Density, mean nearest-neighbour distance and formation energy across crystals of space group P-31m

The rows hold 13 crystals of space group P-31m. Their density, mean nearest-neighbour distance and formation energy are calculated values, obtained with PET-OMat-S in UPET. Mean atomic masses follow from the formulas. They are not results of the calculations.

```
crystal   mean atomic mass (u)  density (g/cm³)  mean nearest-neighbour distance (Å)  formation energy (eV/atom)
KPtS6I                   61.49            3.542                                2.567                        0.12
CdSn2Cl6                 62.50            3.556                                2.737                       -1.18
CaZnTe2                  90.16            5.142                                3.038                       -0.81
Zr4Al2CN                 55.61            5.433                                2.463                       -0.93
CaZn5Te6                 94.38            6.074                                2.912                       -0.36
V2N                      38.63            6.079                                1.997                       -1.01
Cr2N                     39.33            6.796                                1.934                       -0.44
Zr10Ge7                  83.57            7.056                                2.754                       -0.82
Zr10Sn7                 102.54            7.453                                2.915                       -0.59
Fe2N                     41.90            7.511                                1.906                       -0.08
Nb2N                     66.61            8.016                                2.175                       -0.88
Mo2N                     68.64            9.255                                2.081                       -0.32
Zr10Pb7                 138.98            9.673                                2.960                       -0.27
```

No crystal in the table exceeds CaZnTe2 in mean nearest-neighbour distance, at 3.038 Å. None falls below Fe2N, at 1.906 Å. Sort the rows by mean nearest-neighbour distance, and the mean atomic mass mostly rises along with it.

KPtS6I and Mo2N go against this. KPtS6I has the larger mean nearest-neighbour distance (2.567 Å against 2.081 Å) but the lower mean atomic mass (61.49 u against 68.64 u). Going down a group gives Zr10Ge7 2.754 Å, Zr10Sn7 2.915 Å, Zr10Pb7 2.960 Å. The mean nearest-neighbour distance goes up every time.